Calculations with PET-MAD-S 1.6 in UPET 0.3.1 gave the outward shift of the neighbours and defect formation energy shown here. The set covers 17 point defects in crystals that contain silicon.

```
crystal      crystal structure                                                     defect  mean outward shift of neighbours (Å)  defect formation energy (eV)
Si4SnC                    Imm2                         Si-on-C antisite, cell of 30 atoms                                 0.318                        -1.306
Ba3Al2Si2                 Immm                               Al vacancy, cell of 34 atoms                                 0.213                         1.429
YIr2Si2                 I4/mmm                                Y vacancy, cell of 24 atoms                                 0.001                         4.183
MoSi2                   P6_222                               Mo vacancy, cell of 26 atoms                                -0.031                         1.627
ZrHf3Ti4Si8                 Pm                 Si vacancy (site 6 of 8), cell of 31 atoms                                -0.031                         2.224
Nb2MoSi6                  C222                               Mo vacancy, cell of 35 atoms                                -0.033                         3.467
SiGe                        Pm          Si-on-Ge antisite (site 8 of 8), cell of 32 atoms                                -0.035                         0.025
W4Si7Ge                   Amm2                 Si vacancy (site 1 of 5), cell of 23 atoms                                -0.035                         1.724
WSiGe                       Cm  Ge vacancy (next to 2 Ge, 3 Si and 5 W), cell of 35 atoms                                -0.068                         1.054
TiTaSi2                  P-6m2                               Ta vacancy, cell of 35 atoms                                -0.105                         2.268
Sr5Si3                  I4/mcm                 Si vacancy (9-fold site), cell of 31 atoms                                -0.141                         1.798
CuSi2P3                   P3m1                               Cu vacancy, cell of 23 atoms                                -0.162                         1.039
Si3Sn                      R3m                        Si-on-Sn antisite, cell of 28 atoms                                -0.182                         0.083
SiGe3                      R3m                               Si vacancy, cell of 27 atoms                                -0.311                         2.745
Si7Ge3                     R3m                 Si vacancy (site 4 of 7), cell of 39 atoms                                -0.518                         3.846
Si11Sn                      Cm               Si vacancy (site 11 of 11), cell of 35 atoms                                -0.539                         1.497
Si2Ge                     P3m1                 Si vacancy (site 5 of 8), cell of 47 atoms                                -0.542                         3.586
```

No clear trend links the outward shift of the neighbours to the defect formation energy here. The defect formation energy spans from -1.306 eV for the Si-on-C antisite in Si4SnC to 4.183 eV for the Y vacancy in YIr2Si2. Split the table by whether the crystals contain tin. The 3 that do have a mean defect formation energy of 0.091 eV. The others have 2.215 eV.

The defects are neutral. Their energies are for atoms exchanged with the pure elements.